### Calculated band gap, mean nearest-neighbour distance and formation energy of crystals of space group P-3m1

We calculated the band gap, mean nearest-neighbour distance and formation energy of 10 crystals of space group P-3m1. The method was PBEsol, and the program was VASP. The mean atomic mass comes from the formula alone, not from the calculations.

```
crystal     band gap (eV)  mean atomic mass (u)  mean nearest-neighbour distance (Å)  formation energy (eV/atom)
In6Au2Pb              0.0                   143                                 2.88                      -0.123
Sc3Au2Rh              0.0                   105                                 2.80                      -0.843
Sr2CaO3               3.2                    44                                 2.49                      -2.888
V3WAs4                0.0                    80                                 2.48                      -0.379
SrMg2N2               1.8                    33                                 2.27                      -0.815
Ba3Hf2SnO9            4.3                    69                                 2.24                      -3.114
Hf5TiC2N4             0.0                    85                                 2.23                      -1.658
HfTiTaN3              0.0                    75                                 2.17                      -1.664
Cs2GeF6               6.1                    50                                 2.11                      -2.803
ZrSiO4                4.1                    31                                 1.75                      -2.903
```

As a rule, the band gap is smaller where the formation energy is higher. The rule does not always hold. HfTiTaN3 and SrMg2N2 are a counterexample. With -0.815 eV/atom against -1.664 eV/atom, SrMg2N2 has the higher formation energy. But its band gap is larger: 1.8 eV, against 0.0 eV for HfTiTaN3. The same happens with Cs2GeF6 and ZrSiO4. Here Cs2GeF6 has the higher formation energy (-2.803 eV/atom, while ZrSiO4 has -2.903 eV/atom). Still, Cs2GeF6 has the larger band gap: 6.1 eV against 4.1 eV. Of the crystals here, 3 contain oxygen. For them the mean band gap is 3.9 eV, against 1.1 eV for the others.